Maximum atomic spin moments for a set of crystals that contain bromine

This table gives calculated values of the maximum atomic spin moments for 19 crystals that contain bromine. The calculations used PBE as implemented in VASP 6.6.1. The column for mean atomic mass is derived from the formula rather than from the calculations.

| crystal | max. spin moment of an atom (μB) | mean atomic mass (u) |
|---|---|---|
| FeBr2 (rutile) | 3.49 | 71.9 |
| GdBi2BrO4 (P4/mmm) | 6.77 | 89.9 |
| MnH4Br2O2 (C2/m) | 4.47 | 27.9 |
| MnPBr (Pca2_1) | 1.20 | 55.3 |
| RbMnBr3 (P6_3/mmc) | 4.41 | 76.0 |
| TiBrCl (Imma) | 1.64 | 54.4 |
| Mn2PBr (R-3m) | 3.76 | 55.2 |
| TiBrCl (half-Heusler) | 1.64 | 54.4 |
| LiCrAsBr (P3m1) | 3.08 | 53.4 |
| LaCeBr6 (P-6) | 0.99 | 94.8 |
| Mn2PBr (R3m) | 4.22 | 55.2 |
| EuBi2BrO4 (P4/mmm) | 6.00 | 89.2 |
| Cs2MgTiBr6 (P-3m1) | 1.57 | 81.7 |
| RbVBr3 (P6_3/mmc) | 2.62 | 75.2 |
| MnH4BrClO2 (Cm) | 4.49 | 22.9 |
| Mn2BiBr (P-6m2) | 4.05 | 99.7 |
| Na2MoBr3Cl3 (R3m) | 1.68 | 54.2 |
| Na3GdBr6 (R3) | 6.76 | 70.6 |
| K2MoBr3Cl3 (R3m) | 1.68 | 57.8 |

Among these crystals, the maximum atomic spin moment is largest for GdBi2BrO4 and smallest for LaCeBr6, at 6.77 μB and 0.99 μB respectively. The mean atomic mass does not follow the maximum atomic spin moment in any clear way for these crystals. On average, the maximum atomic spin moment is 5.61 μB for the 3 crystals that contain bismuth and 2.98 μB for the rest. For MnH4Br2O2 the maximum atomic spin moment is 4.47 μB and for RbMnBr3 it is 4.41 μB, almost the same. Their mean atomic mass, at 27.9 u and 76.0 u, is clearly different.